**Electron affinity, ionisation energy and minimum direct gap of films with (110) faces that contain oxygen**

I ran HSE06@PBE calculations in GPAW 26.7.0 for 11 films with (110) faces that contain oxygen, and the table gives the resulting electron affinity, ionisation energy and minimum direct gap. Before these runs, the structures had already been relaxed with PBEsol.

```
crystal        crystal structure                     film  electron affinity (eV)  ionisation energy (eV)  minimum direct gap (eV)
HfSiO4(110)             I4_1/amd                    9.3 Å                     2.9                     9.2                      6.3
SiO2(110)                 rutile                   11.8 Å                     3.4                     9.3                      5.9
GaPO4(110)                C222_1                    9.9 Å                     3.6                     9.5                      5.8
ZrO2(110)               I4_1/amd                    5.7 Å                     2.1                     7.9                      5.8
Y2Si2O7(110)                C2/m                    5.4 Å                     2.0                     7.5                      5.5
TaBiO4(110)             I4_1/amd                   10.5 Å                     3.9                     8.3                      4.6
In2Si2O7(110)               C2/m                   10.4 Å                     4.5                     8.7                      4.4
AlGaO3(110)                 C2/m                   11.6 Å                     3.5                     7.2                      3.7
MgO(110)               rock salt                   11.9 Å                     2.3                     6.0                      3.7
Mg3ZnO4(110)                   –  12 Å, Zn at the surface                     4.2                     7.1                      3.0
ZnO(110)             zinc blende                    9.7 Å                     4.7                     7.5                      2.8
```

Crystals with a higher ionisation energy mostly had a larger minimum direct gap as well. ZnO(110) and MgO(110) did not fit this. The ionisation energy of ZnO(110) was higher (7.5 eV against 6.0 eV), but its minimum direct gap was smaller, 2.8 eV against 3.7 eV. The 4 crystals that contain silicon had a mean ionisation energy of 8.7 eV, against 7.6 eV for the rest. Of all the crystals in the table, GaPO4(110) came out with the highest ionisation energy, 9.5 eV, while MgO(110) came out with the lowest ionisation energy, 6.0 eV.